Below are lattice parameter b and longitudinal speed of sound of 19 crystals of space group Pm that contain carbon, calculated with PET-OMAD-S using UPET 0.3.1.

| crystal | b (Å) | longitudinal speed of sound (km/s) |
|---|---|---|
| Si7GeC8 | 3.0979 | 11.02 |
| Si7SnC8 | 3.1359 | 10.20 |
| ZrSi7C8 | 3.1359 | 9.90 |
| HfSi7C8 | 3.1336 | 8.97 |
| Si7C | 3.6039 | 8.46 |
| Si4GeSn2C5 | 3.1765 | 7.52 |
| Ti4Ta2NbMoC8 | 3.0788 | 7.51 |
| Zr7HfC2N6 | 3.2344 | 7.25 |
| TiTaNbCN2 | 2.8629 | 6.94 |
| Zr5Hf3C2N6 | 3.2257 | 6.69 |
| ZrHfCN | 3.2446 | 6.52 |
| Hf4Ti2C3N3 | 3.1616 | 6.50 |
| TaNbC2 | 2.9493 | 6.42 |
| Ta2VCN2 | 2.8238 | 6.40 |
| Zr3Hf5C2N6 | 3.2154 | 6.31 |
| Ta2WCN2 | 2.8708 | 6.06 |
| Si6GeSn2PbC6 | 3.2005 | 5.49 |
| Ti4Ge3C | 3.6603 | 5.46 |
| Hf6CN3 | 3.2073 | 4.97 |

Ti4Ge3C has the largest lattice parameter b (3.6603 Å), Ta2VCN2 the smallest (2.8238 Å). Sorting by the longitudinal speed of sound does not sort the lattice parameter b in any clear way. Averaged over the 5 crystals that contain tantalum, the lattice parameter b is 2.9171 Å, against 3.2452 Å for the rest.